Effective hole mass, minimum direct gap and effective electron mass of crystals of space group P3m1

Below are the effective hole mass, minimum direct gap and effective electron mass of 7 crystals of space group P3m1. All values were calculated with HLE17 using VASP. All geometries come from an earlier relaxation with r2SCAN.

| crystal | hole mass (mₑ) | minimum direct gap (eV) | electron mass (mₑ) |
|---|---|---|---|
| Ga2BSbAs2 | 0.13 | 0.84 | 0.06 |
| AlInAsP | 0.23 | 1.11 | 0.11 |
| MgZnHgS3 | 0.59 | 1.78 | 0.22 |
| Si4GeC5 | 0.56 | 3.80 | 0.40 |
| Si4SnC5 | 0.61 | 2.76 | 0.40 |
| ZrSi4C5 | 0.57 | 1.21 | 0.62 |
| TiZnN2 | 0.45 | 1.37 | 2.31 |

Si4SnC5 comes out on top for effective hole mass with 0.61 mₑ, while Ga2BSbAs2 sits at the bottom with 0.13 mₑ. As a rough rule here, the larger the effective hole mass, the larger the minimum direct gap. The trend does not hold for MgZnHgS3 compared with Si4GeC5. With 0.59 mₑ against 0.56 mₑ, MgZnHgS3 has the larger effective hole mass, but its minimum direct gap of 1.78 eV is smaller than that of Si4GeC5, which is 3.80 eV.